Listed below are 11 crystals that contain vanadium with their formation energy, density and volume per atom, as obtained from BLYP calculations in SIESTA.

| crystal | formation energy (eV/atom) | density (g/cm³) | volume per atom (Å³) |
|---|---|---|---|
| Ta5VN6 (P-6) | -1.30 | 12.352 | 11.65 |
| Ta2Nb3VN6 (P3) | -1.28 | 9.174 | 11.70 |
| VAu2CS (P-6m2) | 0.50 | 8.908 | 18.23 |
| HfV2H4 (I4_1/a) | -0.31 | 7.913 | 8.53 |
| Nb5VN6 (P-6) | -1.27 | 7.086 | 11.71 |
| HfVO4 (Cmmm) | -3.04 | 6.910 | 11.75 |
| NbVO4 (Cmmm) | -2.68 | 4.987 | 11.53 |
| V3CrO6 (R3) | -2.39 | 4.838 | 10.32 |
| V2O5 (C2/c) | -2.54 | 3.945 | 10.94 |
| V2CuO6 (C2/m) | -2.11 | 3.594 | 13.42 |
| CaV2O6 (C2/m) | -2.88 | 2.802 | 15.67 |

The volume per atom is largest for VAu2CS (18.23 Å³) and smallest for HfV2H4 (8.53 Å³). Between volume per atom and density there is no evident correlation here. Dividing the mean atomic mass (u) by the volume per atom (Å³) and multiplying by 1.6605 gives the density in g/cm³. Volumes from BLYP tend to be slightly larger than measured ones, so the densities are slightly too low.